Calculated volume per atom, net spin moment per atom and lattice parameter c of crystals of space group P2/m that contain platinum

We calculated the volume per atom, net spin moment per atom and lattice parameter c of 8 crystals of space group P2/m that contain platinum with PBEsol, using the unnamed code, and the results are collected in the following table.

```
crystal       volume per atom (Å³)  net moment per atom (μB)  c (Å)
Fe9CoPt2                      12.1                     2.219  7.177
Mn4Fe3Pd3Pt2                  13.5                     1.930  8.534
MnFe4Pt5                      13.6                     1.671  7.890
Fe3Ni4Pd3Pt2                  12.7                     1.161  8.294
Co3Ni4Pt                      11.1                     1.006  5.568
Fe3Ag4Pd3Pt2                  14.8                     0.958  8.652
Fe3Cu4Pd3Pt2                  13.0                     0.944  8.338
MgCoPt2O4                     10.5                     0.033  6.213
```

The volume per atom tends to be larger where the lattice parameter c is larger, although the trend is not strict. One departure from the trend involves Fe3Cu4Pd3Pt2 and MnFe4Pt5: Fe3Cu4Pd3Pt2 has the larger lattice parameter c of the two (8.338 Å versus 7.890 Å) but the smaller volume per atom (13.0 Å³ versus 13.6 Å³).